# Crystals that contain niobium and their calculated maximum atomic spin moments

What you see in the table are the maximum atomic spin moments of 9 crystals that contain niobium, calculated with HSE06 using the unnamed code. Before any of this, the structures had already been relaxed with PBEsol. The mean atomic mass is just the formula's atomic masses averaged, so it is not an output of the calculations.

```
crystal           max. spin moment of an atom (μB)  mean atomic mass (u)
HfTiNbVO8 (Pmmm)                             1.429                 41.52
NbCrN2 (P4/mmm)                              2.637                 43.23
Sr2NbRuO6 (I4/m)                             0.623                 46.52
Nb2VWO8 (Cmm2)                               1.475                 45.72
DyNbO4 (P2/c)                                4.941                 53.23
Dy2TaNbO8 (P2)                               4.938                 60.57
Ta2NbMnO8 (Imm2)                             4.015                 53.14
HfTiNbVO8 (Cm)                               1.523                 41.52
NbMnTlCo (F-43m)                             3.659                102.79
```

Roughly speaking, the crystals that have the higher mean atomic mass are also the ones with the larger maximum atomic spin moment, though there are exceptions. Sr2NbRuO6 and HfTiNbVO8 (Cm) go against the trend. Sr2NbRuO6 has the higher mean atomic mass of the two (46.52 u versus 41.52 u), but its maximum atomic spin moment of 0.623 μB is smaller than the 1.523 μB we get for HfTiNbVO8 (Cm). The same thing happens with NbMnTlCo and DyNbO4. NbMnTlCo has a higher mean atomic mass than DyNbO4 (102.79 u versus 53.23 u), and still its maximum atomic spin moment is smaller, 3.659 μB compared with 4.941 μB.